Calculated density of states near the Fermi level and degree of spin polarisation near the Fermi level of crystals of three elements

The table lists the density of states near the Fermi level and degree of spin polarisation near the Fermi level of 12 crystals of three elements, calculated with PBEsol in Elk 10.4.9. Before the properties were calculated, each structure had been relaxed at the PBE level. The mean atomic mass column was determined from the composition alone and did not depend on the calculations.

| crystal | structure | mean atomic mass (u) | DOS within 0.2 eV of the Fermi level (states/eV per atom) | degree of spin polarisation (%) |
|---|---|---|---|---|
| DyPdBi | half-Heusler | 159.30 | 2.90 | 92.05 |
| MnNiBi2 | P-3m1 | 132.90 | 0.69 | 29.80 |
| MnPtSb | half-Heusler | 123.93 | 0.31 | 66.79 |
| GdAlCu | P6_3/mmc | 82.59 | 0.90 | 3.44 |
| Al2CoPt | Heusler | 76.99 | 0.38 | 6.28 |
| MnInNi2 | Heusler | 71.79 | 0.70 | 34.12 |
| NiMoSi | half-Heusler | 60.91 | 1.04 | 21.59 |
| Mg2MnIn | Heusler | 54.59 | 0.65 | 46.26 |
| LaFeO3 | cubic perovskite | 48.55 | 0.48 | 55.62 |
| VNiSi | half-Heusler | 45.91 | 1.36 | 81.46 |
| InFeO3 | cubic perovskite | 43.73 | 0.46 | 48.03 |
| MnBC | P-6m2 | 25.92 | 0.32 | 40.85 |

The highest degree of spin polarisation near the Fermi level in the set belonged to DyPdBi, at 92.05 %, while GdAlCu had the lowest degree of spin polarisation near the Fermi level, at 3.44 %. The data gave no indication that the degree of spin polarisation near the Fermi level and the mean atomic mass were related.